### Table of volume per atom and Debye temperature for crystals that contain calcium

This table contains 12 crystals that contain calcium together with their volume per atom and Debye temperature, each calculated with PBEsol as implemented in VASP.

| crystal | structure | volume per atom (Å³) | elastic Debye temperature (K) |
|---|---|---|---|
| NaCaP | P-62m | 22.226 | 440.7 |
| Ba3CaS4 | Pm-3m | 29.796 | 280.9 |
| CaCuP | P-62m | 16.838 | 424.2 |
| BaCaSn2O6 | Fm-3m | 13.548 | 533.1 |
| CaAlSiH | P3m1 | 16.783 | 532.7 |
| Ca3Pb | Cu3Au type | 31.151 | 251.9 |
| Ca2AsBr | R-3m | 27.420 | 267.5 |
| Ca3Al | Fm-3m | 30.061 | 298.1 |
| K2CaMgF6 | Fm-3m | 14.693 | 454.8 |
| CaPbCl4 | R-3m | 25.940 | 201.8 |
| Ca3PbF8 | Pm-3m | 14.264 | 377.9 |
| CaMgAsBr | Pmm2 | 31.651 | 136.0 |

The Debye temperature ranges from 136.0 K for CaMgAsBr to 533.1 K for BaCaSn2O6. For most pairs of crystals in the table, the one with the larger volume per atom has the lower Debye temperature. Compared with CaPbCl4, Ca3Al has a larger volume per atom (30.061 Å³ against 25.940 Å³) and nevertheless a higher Debye temperature (298.1 K against 201.8 K).